The volume per atom, elastic constant C33 and elastic constant C11 of 10 crystals of space group R3m, calculated at the PET-MAD-S 1.6 level with UPET, are listed in the table.

```
crystal	volume per atom (Å³)	C33 (GPa)	C11 (GPa)
NaYTeSe	28.44	49.8	75.4
ZnHg4Se5	28.31	87.0	69.8
AlCuTe2	27.53	90.8	88.6
Al3In2SbAs4	26.32	115.7	104.1
K2Ga3Cd3	24.81	68.8	16.6
Ge4Te3SeS4	24.23	38.2	62.6
AlInP2	23.03	139.7	126.5
Ga4SbAsP4	22.60	121.1	107.7
TiRe3Te4S4	21.87	85.4	119.5
Si9Sn	21.45	169.2	149.5
```

As a general tendency, crystals whose volume per atom is larger have a lower elastic constant C11. One counterexample is found in NaYTeSe, whose volume per atom is larger than that of K2Ga3Cd3 (28.44 Å³ against 24.81 Å³) while its elastic constant C11 is higher (75.4 GPa against 16.6 GPa).